Density and lattice parameter a, crystals of space group P4/mmm that contain silver

The table lists density and lattice parameter a for 7 crystals of space group P4/mmm that contain silver. All values are calculated with SCAN in VASP.

```
crystal	density (g/cm³)	a (Å)
Li3Ag2	4.93	3.1937
SrAgO2	6.40	4.1911
ZnAgH2	6.42	3.3007
Hf2InAgO6	8.64	4.0041
AgAu2N	11.11	4.1834
AgPb	11.18	3.5569
Ag2Au3	15.61	3.3835
```

No clear link between density and lattice parameter a appears here. Of all entries, SrAgO2 has the largest lattice parameter a and Li3Ag2 the smallest lattice parameter a, with 4.1911 Å and 3.1937 Å.